**Crystals that contain bismuth and their calculated density and formation energy**

The table summarizes the density and formation energy computed for 16 crystals that contain bismuth, using the SevenNet-0 method as implemented in SevenNet. Unlike the other quantities, the mean atomic mass is fixed by the chemical formula and requires no calculation.

| crystal | mean atomic mass (u) | density (g/cm³) | formation energy (eV/atom) |
|---|---|---|---|
| La2Al3BiO9 (Cmmm) | 47.4 | 7.179 | -2.91 |
| LiZr2BiO6 (P4/mmm) | 49.4 | 5.765 | -2.41 |
| LiTi2BiO6 (P4/mmm) | 40.8 | 5.756 | -2.39 |
| KSrZrBiO6 (F-43m) | 52.3 | 5.811 | -2.20 |
| AlBiO3 (R3m) | 56.8 | 8.232 | -2.11 |
| NbBiO4 (Cmc2_1) | 61.0 | 6.958 | -2.09 |
| TaBiO4 (P-4m2) | 75.7 | 9.936 | -1.99 |
| Sr2Bi (I4/mmm) | 128.1 | 5.281 | -0.79 |
| Ba2Pd4BiAs3 (I4mm) | 113.4 | 7.534 | -0.71 |
| Sc4GaInBi2N8 (Cmmm) | 55.9 | 7.246 | -0.65 |
| LuBiSb (C2) | 168.6 | 9.844 | -0.53 |
| Mg6BiSbAs2 (Fmm2) | 62.6 | 3.823 | -0.41 |
| GaIn2BiSe6 (R3) | 98.2 | 6.057 | -0.38 |
| K2AgBi (Cmcm) | 98.8 | 4.476 | -0.36 |
| BiSb3Te4Se2 (Pm) | 124.3 | 6.353 | -0.22 |
| AlInBiSb (R3m) | 118.1 | 5.567 | -0.03 |

The upper end of the density range is occupied by TaBiO4 (9.936 g/cm³) and the lower end by Mg6BiSbAs2 (3.823 g/cm³). The formation energies are not ordered in any evident manner by the densities. A close match in density between La2Al3BiO9 (7.179 g/cm³) and Sc4GaInBi2N8 (7.246 g/cm³) is not reflected in the formation energy, which amounts to -2.91 eV/atom and -0.65 eV/atom, respectively.